# Crystals that contain gallium, calculated formation energy, density and volume per atom

UPET calculations with PET-OMat-S gave the formation energy, density and volume per atom of the 10 crystals that contain gallium tabulated below.

| crystal | formation energy (eV/atom) | density (g/cm³) | volume per atom (Å³) |
|---|---|---|---|
| Mg14GaW (Amm2) | 0.126 | 2.9 | 20.946 |
| Ga4In2As3N3 (P3m1) | −0.059 | 6.0 | 17.775 |
| GaIn3Sb4 (Cm) | −0.110 | 5.4 | 34.882 |
| TiGa6W (C2/m) | −0.127 | 8.6 | 15.625 |
| Ga5Sb3As2 (R3m) | −0.190 | 5.2 | 27.525 |
| GaNi2Cu (Heusler) | −0.247 | 8.9 | 11.705 |
| Ga3Co (P4_2/mnm) | −0.256 | 7.0 | 15.971 |
| AlGa2InP4 (I-42m) | −0.416 | 3.8 | 22.145 |
| Ga2Tl2Te3Se (Cmmm) | −0.424 | 6.7 | 31.412 |
| Ga3Pd5 (Pbam) | −0.625 | 10.2 | 15.060 |

A higher density tends to go with a smaller volume per atom. GaIn3Sb4 and Mg14GaW run against the tendency. GaIn3Sb4 has the higher density, 5.4 g/cm³ against 2.9 g/cm³, yet the larger volume per atom, 34.882 Å³ against 20.946 Å³. Heavier atoms make GaIn3Sb4 the denser crystal: its mean atomic mass is 113 u, compared with 37 u for Mg14GaW. This more than offsets its larger volume per atom.